**Crystals that contain selenium: density and mean nearest-neighbour distance**

Calculated density and mean nearest-neighbour distance (method PET-OMat-S, code UPET) are tabulated for 15 crystals that contain selenium.

```
crystal         structure  density (g/cm³)  mean nearest-neighbour distance (Å)
Hg6Se5S              P3m1            7.473                                2.685
HgSnTeSe             Pmm2            7.217                                2.857
PbSeO3             P2_1/m            6.595                                1.886
Ge2Sn4Te3Se3         P2/m            6.052                                2.996
TiNb2VSe8            C2/m            5.852                                2.548
CdPbSe2              P3m1            5.678                                2.764
ZnCd4Te4Se            R3m            5.450                                2.756
Zn4Cd4Te7Se          P3m1            5.450                                2.676
Ge2Sn4Se3S3          P2/m            5.338                                2.890
ZnCdSe2             P-4m2            5.235                                2.548
HfSnTe2Se2             C2            5.195                                2.620
MgCr2Se4           spinel            4.736                                2.559
LiYSe2               R-3m            4.528                                2.849
CrSe          zinc blende            4.430                                2.517
K3NbSe4               R3c            3.215                                2.780
```

The density ranges from 3.215 g/cm³ for K3NbSe4 to 7.473 g/cm³ for Hg6Se5S. In this set, knowing the density gives no useful indication of the mean nearest-neighbour distance.